**Films that contain sulfur: ionisation energy and minimum direct gap**

For each of 9 films that contain sulfur, the table gives ionisation energy and minimum direct gap. Values are results of PBEsol calculations carried out with GPAW 26.7.0.

| crystal | crystal structure | film | ionisation energy (eV) | minimum direct gap (eV) |
|---|---|---|---|---|
| SrSO3(010) | P2_1/m | 15.7 Å | 5.853 | 3.9 |
| CdHg2Te2S(010) | – | 14 Å, S at the surface | 5.278 | 0.2 |
| GaInTeS(100) | Pmn2_1 | 6.1 Å | 5.120 | 0.5 |
| HgS(110) | – | 10 Å, S at the surface | 5.527 | 0.5 |
| CdS2(001) | Pa-3 | 12.6 Å | 4.994 | 1.4 |
| SnS2(110) | I-42d | 10.2 Å | 6.482 | 1.5 |
| CsLuS2(11-20) | P6_3/mmc | 5.9 Å | 3.844 | 1.8 |
| Mg3ZnS4(11-20) | P-6m2 | 4.2 Å | 5.997 | 2.6 |
| TiS2(110) | I-42d | 9.5 Å | 6.467 | 1.2 |

No clear dependence of the minimum direct gap on the ionisation energy can be read from the table. The ionisation energy ranges from 3.844 eV for CsLuS2(11-20) to 6.482 eV for SnS2(110).